# Calculated band gap, ionisation energy and electron affinity for films with (0001) faces

The table lists band gap, ionisation energy and electron affinity for 12 films with (0001) faces, calculated with HSE06@PBE in GPAW. Structural relaxation preceded these calculations and was done with r2SCAN.

| crystal | crystal structure | film | band gap (eV) | ionisation energy (eV) | electron affinity (eV) |
|---|---|---|---|---|---|
| C(0001) | P6_3/mmc | 8.3 Å, H-capped | 3.2 | 3.892 | 0.661 |
| Na3Sb(0001) | P6_3/mmc | 19.1 Å | 1.1 | 3.126 | 2.074 |
| Si3N4(0001) | P6_3/m | 7.3 Å | 3.4 | 6.632 | 3.275 |
| Si2Ge2H(0001) | – | 13 Å, H-capped, H at the surface | 1.3 | 4.647 | 3.356 |
| SiGe(0001) | P-6m2 | 19.3 Å, H-capped | 1.1 | 4.559 | 3.459 |
| SiSn(0001) | P-6m2 | 13.9 Å, H-capped | 0.8 | 4.612 | 3.793 |
| GeO2(0001) | P3_221 | 9.5 Å | 5.5 | 9.550 | 4.064 |
| Lu2S3(0001) | R-3c | 9.0 Å | 3.6 | 7.809 | 4.222 |
| ZnSnO3(0001) | R-3 | 14.0 Å | 3.6 | 8.170 | 4.538 |
| In2O3(0001) | R-3c | 12.3 Å | 2.7 | 7.352 | 4.669 |
| SnO2(0001) | P3_221 | 12.5 Å | 3.2 | 8.635 | 5.433 |
| Si2Ge2F(0001) | – | 13 Å, H-capped, F at the surface | 1.1 | 7.495 | 6.347 |

The band gap and the ionisation energy largely follow each other: a larger band gap usually comes with a higher ionisation energy. An exception: the band gap of C(0001) is larger than that of Si2Ge2F(0001) (3.2 eV against 1.1 eV), whereas its ionisation energy is lower (3.892 eV against 7.495 eV). The 4 crystals that contain oxygen have a mean band gap of 3.8 eV, the others one of 2.0 eV. The band gap ranges from 0.8 eV for SiSn(0001) to 5.5 eV for GeO2(0001).